We calculate the effective electron mass, minimum direct gap and mean nearest-neighbour distance of 10 crystals that contain selenium with r2SCAN+rVV10, using VASP, and collect the results in the table below.

```
crystal           electron mass (mₑ)  minimum direct gap (eV)  mean nearest-neighbour distance (Å)
B2Se3 (P3_121)                   1.4                     1.98                               1.9420
Mn2P2Se3S3 (R3)                  0.9                     1.74                               2.2090
AlPSe4 (I-4)                     0.6                     1.95                               2.2499
NiPSe3 (R-3)                     1.3                     1.26                               2.2695
WMoSe2S2 (Cm)                    0.6                     1.47                               2.4458
WMoSe3S (P3m1)                   0.6                     1.51                               2.4915
SnSe2 (Ibam)                     0.5                     1.78                               2.5537
HfSe2 (P4_2/nmc)                 0.4                     0.52                               2.6415
HgPbSe2 (Cm)                     0.5                     1.11                               2.6821
MgSnSe2 (P4/nmm)                 0.5                     0.84                               2.7102
```

B2Se3 gives the largest minimum direct gap, 1.98 eV. At the other end, HfSe2 gives 0.52 eV. The table shows a tendency for the mean nearest-neighbour distance to decrease as the minimum direct gap increases. A comparison of SnSe2 and NiPSe3 runs against this tendency. SnSe2 has the larger minimum direct gap of the two (1.78 eV against 1.26 eV), while its mean nearest-neighbour distance (2.5537 Å) is larger than that of NiPSe3 (2.2695 Å). Whether each crystal can be made lies outside what these calculations show, and some exist only on paper.